15 point defects in crystals that contain strontium were calculated with r2SCAN in the unnamed code. The table gives their substitution energy and gap between filled and empty levels.

| crystal | crystal structure | defect | substitution energy (eV) | gap between filled and empty levels (eV) |
|---|---|---|---|---|
| Sr2TiO4 | I4/mmm | P-doped, cell of 35 atoms | 8.581 | 1.10 |
| BaSrTi2O6 | R3m | Ni-doped, cell of 40 atoms | 8.580 | 0.75 |
| SrS | rock salt | P-doped, cell of 54 atoms | 3.818 | 0.00 |
| Sr5TeSe4 | I4/m | Sb-doped, cell of 40 atoms | 3.484 | 0.43 |
| Sr6GaN5 | P6_3/mcm | C-doped, cell of 24 atoms | 3.000 | 0.61 |
| SrWO4 | I4_1/a | Sc-doped, cell of 24 atoms | 1.899 | 0.08 |
| SrYCuSe3 | Cmcm | Zn-doped, cell of 36 atoms | 0.733 | 0.00 |
| Ba3SrH6Se12N2 | P-6 | P-doped, cell of 24 atoms | 0.616 | 0.38 |
| Sr2As | I4/mmm | Bi-doped, cell of 30 atoms | 0.513 | 0.00 |
| Ba3SrMo4O16 | P1 | F-doped, cell of 48 atoms | 0.250 | 0.89 |
| SrHBr | P4/nmm | Cl-doped, cell of 48 atoms | -0.394 | 4.29 |
| Sr2ZnSb2 | Ibam | Te-doped, cell of 30 atoms | -0.570 | 0.00 |
| Sr2Ca2BiSbO | I4mm | As-doped, cell of 35 atoms | -0.609 | 1.19 |
| Sr3Si2Sb4 | C2/c | S-doped, cell of 36 atoms | -1.150 | 0.00 |
| Sr2ZnMoO6 | I4/m | Ta-doped, cell of 40 atoms | -1.375 | 0.00 |

The substitution energy ranges from -1.375 eV for Ta-doped Sr2ZnMoO6 to 8.581 eV for P-doped Sr2TiO4. Sorting by substitution energy gives no recognizable pattern in gap between filled and empty levels. 3 entries contain antimony. Their substitution energy averages -0.776 eV, compared with 2.475 eV for the others.

The defects carry no charge. Each energy assumes atoms are exchanged with the pure elements.